# Surface energy and mean nearest-neighbour distance of films with (0001) faces

This update covers 10 films with (0001) faces, with the surface energy and mean nearest-neighbour distance of each calculated with PET-OMat-S in UPET 0.3.1.

```
crystal	crystal structure	film	surface energy (J/m²)	mean nearest-neighbour distance (Å)
Zr(0001)	hcp	7.8 Å	1.9	3.1632
Sc3Cd(0001)	P6_3/mmc	13.0 Å	1.1	3.1162
Te(0001)	P3_121	17.9 Å	0.4	2.8739
Ti3Sn(0001)	P6_3/mmc	9.5 Å	1.4	2.8128
LiAg2(0001)	P-3m1	6.8 Å	0.5	2.7336
VGe2(0001)	P6_222	10.9 Å	1.2	2.5616
Cu(0001)	P6_3/mmc	6.3 Å	1.4	2.5453
In2O3(0001)	R-3c	7.4 Å	1.0	2.0895
AlN(0001)	P6_3/mmc	10.5 Å	0.8	1.9139
SiO2(0001)	P3_221	9.2 Å	2.2	1.5985
```

- Put side by side, the mean nearest-neighbour distance and surface energy values show no clear pattern.
- Zr(0001) and Sc3Cd(0001) have almost the same mean nearest-neighbour distance (3.1632 Å and 3.1162 Å), but their surface energy differs clearly, 1.9 J/m² against 1.1 J/m².
- The surface energy is highest for SiO2(0001) and lowest for Te(0001), with values of 2.2 J/m² and 0.4 J/m².